Below are the change in volume per atom, substitution energy and distance to the site's neighbours of 11 point defects in crystals that contain zinc, each calculated with MACE-MPA-0 using MACE 0.3.16.

| crystal | crystal structure | defect | change in volume (%) | substitution energy (eV) | mean distance to neighbours (Å) |
|---|---|---|---|---|---|
| Zn2CdSeS2 | P3m1 | In-doped, cell of 24 atoms | 2.15 | 0.75 | 2.59 |
| ZnAg6Si | Pmm2 | Li-doped, cell of 32 atoms | -0.05 | -0.82 | 2.84 |
| ZnTe | zinc blende | Re-doped, cell of 32 atoms | -0.44 | 4.05 | 2.62 |
| Ca2ZnN2 | I4/mmm | Ga-doped, cell of 25 atoms | -0.12 | -0.01 | 1.81 |
| Cu2ZnSnSe4 | I-4 | S-doped, cell of 40 atoms | -0.79 | -0.09 | 2.38 |
| Cu2ZnSnS4 | I-4 | Hf-doped, cell of 40 atoms | 1.47 | -1.02 | 2.42 |
| ZnS | R3m | P-doped, −1% biaxial strain in the (111) plane, cell of 32 atoms | 0.13 | 1.62 | 2.27 |
| ZnCuAgSnSe4 | I-4 | Ge-doped, cell of 32 atoms | -1.33 | 0.42 | 2.46 |
| ZnNiSb | half-Heusler | Fe-doped, cell of 24 atoms | -0.10 | 0.98 | 2.57 |
| InGaZnO4 | R3m | Ti-doped, cell of 28 atoms | 0.80 | -2.77 | 1.93 |
| ZnGeN2 | Pna2_1 | Ag-doped, cell of 32 atoms | 1.19 | 2.62 | 2.24 |

The largest distance to the site's neighbours in the table belongs to Li-doped ZnAg6Si, at 2.84 Å, and the smallest to Ga-doped Ca2ZnN2, at 1.81 Å. Sorting by substitution energy does not bring the distance to the site's neighbours into any recognisable order. The defects are neutral, and their energies are for atoms exchanged with the pure elements.